Density of states near the Fermi level and work function for a set of single layers

The table lists density of states near the Fermi level and work function for 7 single layers. All values were calculated with PBEsol in ABINIT.

```
crystal,DOS within 0.2 eV of the Fermi level (states/eV per atom),work function (eV)
GeSnTe4,0.586,4.98
ReMoS4,0.496,4.51
Ga2Te3,0.456,5.12
SiTe2,0.445,4.81
TaSnS4,0.414,5.56
In2Te3,0.401,5.35
Al2Te3,0.262,5.29
```

A higher density of states near the Fermi level tends to go with a smaller work function. This is a tendency, not a strict rule. The tendency does not hold for TaSnS4 and Al2Te3. Here TaSnS4 has the higher density of states near the Fermi level, 0.414 states/eV per atom against 0.262 states/eV per atom, but a larger work function, 5.56 eV against 5.29 eV. For GeSnTe4 the density of states near the Fermi level is 0.586 states/eV per atom, the highest value here. For Al2Te3 it is 0.262 states/eV per atom, the lowest value.